## Computed density and volume per atom for crystals of three elements

Here are the density and volume per atom of 10 crystals of three elements, as obtained from HSE06+D3 calculations with VASP.

```json
[
  {"crystal": "H3SeC4", "structure": "P2_1/c", "density (g/cm³)": 2.1, "volume per atom (Å³)": 12.70},
  {"crystal": "CuCN", "structure": "P6mm", "density (g/cm³)": 2.8, "volume per atom (Å³)": 18.00},
  {"crystal": "Zr3HfS8", "structure": "P-3m1", "density (g/cm³)": 4.2, "volume per atom (Å³)": 23.11},
  {"crystal": "NbInF8", "structure": "Amm2", "density (g/cm³)": 4.7, "volume per atom (Å³)": 12.72},
  {"crystal": "BiSb3S8", "structure": "Cm", "density (g/cm³)": 4.8, "volume per atom (Å³)": 24.20},
  {"crystal": "AlGaTe5", "structure": "Cm", "density (g/cm³)": 5.3, "volume per atom (Å³)": 32.94},
  {"crystal": "In2TeSe", "structure": "Cm", "density (g/cm³)": 5.4, "volume per atom (Å³)": 33.45},
  {"crystal": "In2TeSe", "structure": "P3m1", "density (g/cm³)": 5.4, "volume per atom (Å³)": 33.27},
  {"crystal": "ZrSn3Se8", "structure": "P2/m", "density (g/cm³)": 5.6, "volume per atom (Å³)": 26.63},
  {"crystal": "ZrHf3Se12", "structure": "Cm", "density (g/cm³)": 6.8, "volume per atom (Å³)": 23.85}
]
```

There is a tendency for the density to be higher where the volume per atom is larger. AlGaTe5 has a larger volume per atom than ZrHf3Se12 (32.94 Å³ vs. 23.85 Å³), yet the density of AlGaTe5 is lower: 5.3 g/cm³ vs. 6.8 g/cm³.

Mean atomic mass in u divided by volume per atom in Å³, times 1.6605, gives the density in g/cm³. H3SeC4 sits at the low end with a volume per atom of 12.70 Å³, and In2TeSe (Cm) at the high end with 33.45 Å³. Compare BiSb3S8 and ZrHf3Se12: almost equal in volume per atom (24.20 Å³ vs. 23.85 Å³), yet the density differs clearly (4.8 g/cm³ vs. 6.8 g/cm³). Split the table into the 3 crystals that contain tellurium and the others: the mean volume per atom is 33.22 Å³ for the first group and 20.17 Å³ for the second.